### Calculated values of maximum shift of a host atom and maximum atomic spin moment for point defects in crystals that contain titanium

Using Quantum ESPRESSO 7.5, PBE calculations were carried out for 10 point defects in crystals that contain titanium. The table holds their calculated maximum shift of a host atom and maximum atomic spin moment.

\begin{tabular}{lrrrr}
\hline
crystal & crystal structure & defect & max. shift of a host atom (Å) & max. spin moment of an atom (μB) \\
\hline
SrTiO3 & cubic perovskite & O vacancy, cell of 39 atoms & 0.094 & 0.00 \\
BaTiO3 & R3m & Ba vacancy, cell of 34 atoms & 0.097 & 0.12 \\
Mg2TiGeO6 & R3 & Mg-on-Ti antisite, cell of 40 atoms & 0.116 & 0.18 \\
TiSiO4 & I-4 & Li interstitial, cell of 25 atoms & 0.486 & 0.47 \\
Sr5ZrTi4O15 & R-3m & Ti vacancy (site 2 of 2), cell of 24 atoms & 0.222 & 0.47 \\
BaSrTi2O6 & R3m & Ti vacancy (site 1 of 2), cell of 29 atoms & 0.385 & 0.77 \\
Ti3Co20B6 & Fm-3m & Ti interstitial, cell of 30 atoms & 0.122 & 1.05 \\
TiNbCo4 & F-43m & Co-on-Ti antisite, cell of 24 atoms & 0.163 & 1.32 \\
TiCrS4 & Cmmm & Cr vacancy, cell of 23 atoms & 0.184 & 1.96 \\
TiCrN2 & P4/mmm & Cr vacancy, cell of 31 atoms & 0.089 & 2.11 \\
\hline
\end{tabular}

The maximum atomic spin moment was largest for the Cr vacancy in TiCrN2, with 2.11 μB, and smallest for the O vacancy in SrTiO3, with 0.00 μB. Sorting by the maximum atomic spin moment did not bring the maximum shift of a host atom into any clear order here. Averaged over the 6 crystals that contain oxygen, the maximum atomic spin moment was 0.33 μB, against 1.61 μB for the rest.